We ran PBEsol calculations in Quantum ESPRESSO 7.5 on 12 crystals of space group P4/mmm and collected their transverse speeds of sound in the table below. No calculation is needed for the mean atomic mass: it follows from the chemical formula.

```
crystal,mean atomic mass (u),transverse speed of sound (km/s)
K4TeSe,60,1.758
Li2ICl,44,2.225
InPt5P,160,1.990
K2AlF5,25,2.462
K2ClF,33,2.394
CsPbBrCl2,98,1.478
Hf2CN,96,3.926
Cd3BN3,56,2.122
Na2ICl,52,1.874
FePd3,94,2.655
TiNbAsC,57,3.998
HfNbN2,75,3.780
```

The transverse speed of sound ranges from 1.478 km/s for CsPbBrCl2 up to 3.998 km/s for TiNbAsC. As far as this table goes, the transverse speed of sound and the mean atomic mass are not related in any obvious way.